For a first look at crystals that contain sulfur, the table shows the elastic constant C11, transverse speed of sound and mean nearest-neighbour distance of 12 of them, as calculated with PET-OMat-S+D3(BJ) in UPET 0.3.1.

| crystal | C11 (GPa) | transverse speed of sound (km/s) | mean nearest-neighbour distance (Å) |
|---|---|---|---|
| ZrSO (P2_13) | 203.59 | 3.2 | 2.2535 |
| Zn2BeSeS2 (P3m1) | 125.45 | 2.9 | 2.2590 |
| LiAl5S8 (F-43m) | 114.66 | 4.0 | 2.3002 |
| MgZn2SeS2 (P3m1) | 106.26 | 2.5 | 2.3619 |
| CdZnS2 (P3m1) | 90.39 | 2.2 | 2.3837 |
| Lu2ZnS4 (spinel) | 104.40 | 2.3 | 2.4490 |
| Zn2Hg2TeSe2S (P3m1) | 68.59 | 1.6 | 2.5007 |
| Y2MgS4 (spinel) | 85.01 | 2.7 | 2.5400 |
| Lu2CdS4 (spinel) | 90.59 | 2.0 | 2.5721 |
| Lu2HgS4 (spinel) | 88.56 | 1.9 | 2.5868 |
| Hg2SeS (P3m1) | 71.60 | 1.4 | 2.5978 |
| Hg3TeSeS (P3m1) | 61.34 | 1.3 | 2.6621 |

The mean nearest-neighbour distance and the transverse speed of sound tend to move in opposite directions: where the mean nearest-neighbour distance is larger, the transverse speed of sound is mostly lower. The trend is not followed by Y2MgS4 and CdZnS2. The mean nearest-neighbour distance of Y2MgS4 is larger (2.5400 Å, against 2.3837 Å for CdZnS2), while the transverse speed of sound of Y2MgS4, at 2.7 km/s, is higher than the 2.2 km/s of CdZnS2. For Lu2ZnS4 2.3 km/s, Lu2CdS4 2.0 km/s, Lu2HgS4 1.9 km/s, where one element moves down its group and the rest stays the same, the transverse speed of sound drops from each crystal to the next. Of all the crystals in the table, LiAl5S8 has the highest transverse speed of sound, 4.0 km/s, and Hg3TeSeS has the lowest, 1.3 km/s.